Listed are 10 films with (001) faces and their work function and mean nearest-neighbour distance. The calculations used PBEsol and were carried out in VASP.

```
crystal         crystal structure                     film  work function (eV)  mean nearest-neighbour distance (Å)
Pd2Pt4Mo3(001)                  –  12 Å, Pd at the surface               5.176                                2.695
Th3Zr2N5(001)                   –  13 Å, Zr at the surface               2.946                                2.313
HfNb2CN2(001)                Immm                    4.7 Å               3.663                                2.155
AuPd(001)                       –  12 Å, Pd at the surface               5.417                                2.788
MnFeNi2(001)                    –   8 Å, Mn at the surface               4.082                                2.411
Ni3Ru(001)                   Pmmn                    8.6 Å               5.008                                2.436
BeAu(001)                   P2_13                   11.6 Å               4.829                                2.396
TiN(001)                rock salt                    6.3 Å               2.963                                2.042
NiGe(001)                    Pnma                   11.5 Å               4.444                                2.331
LiGe(001)                I4_1/amd                   11.4 Å               3.387                                2.686
```

Where the mean nearest-neighbour distance is larger, the work function is mostly larger too. Not every crystal fits. LiGe(001) has the larger mean nearest-neighbour distance (2.686 Å, against 2.396 Å for BeAu(001)) but the smaller work function (3.387 eV, against 4.829 eV). At one end of the work function column stands AuPd(001) with 5.417 eV. At the other end stands Th3Zr2N5(001) with 2.946 eV.